Here we look at 6 crystals that contain magnesium. For each one the table gives density of states near the Fermi level and bulk modulus, calculated with HISS using the unnamed plane-wave code.

```
crystal          DOS within 0.2 eV of the Fermi level (states/eV per atom)  bulk modulus (GPa)
BaMgSi3 (I-4m2)                                                      0.254                52.7
BaMgAl3 (I-4m2)                                                      0.274                49.1
BaMgGa3 (I-4m2)                                                      0.279                47.5
Mg2Sc6C (Fm-3m)                                                      0.402                65.1
Mg2Sc6N (Fm-3m)                                                      0.576                66.2
Mg2Sc6O (Fm-3m)                                                      0.691                66.2
```

For the density of states near the Fermi level, the two ends of the range are Mg2Sc6O and BaMgSi3. Mg2Sc6O sits at the top with 0.691 states/eV per atom, and BaMgSi3 sits at the bottom with 0.254 states/eV per atom. On the whole, a higher bulk modulus goes with a higher density of states near the Fermi level in this table. A few crystals may not follow this. Not every pair fits. Compare BaMgSi3 (bulk modulus 52.7 GPa, density of states near the Fermi level 0.254 states/eV per atom) with BaMgGa3 (bulk modulus 47.5 GPa, density of states near the Fermi level 0.279 states/eV per atom). The bulk modulus is higher for BaMgSi3, and yet the density of states near the Fermi level is lower. Averaged over the 3 crystals that contain scandium, the density of states near the Fermi level is 0.556 states/eV per atom. Averaged over all other crystals, it is 0.269 states/eV per atom.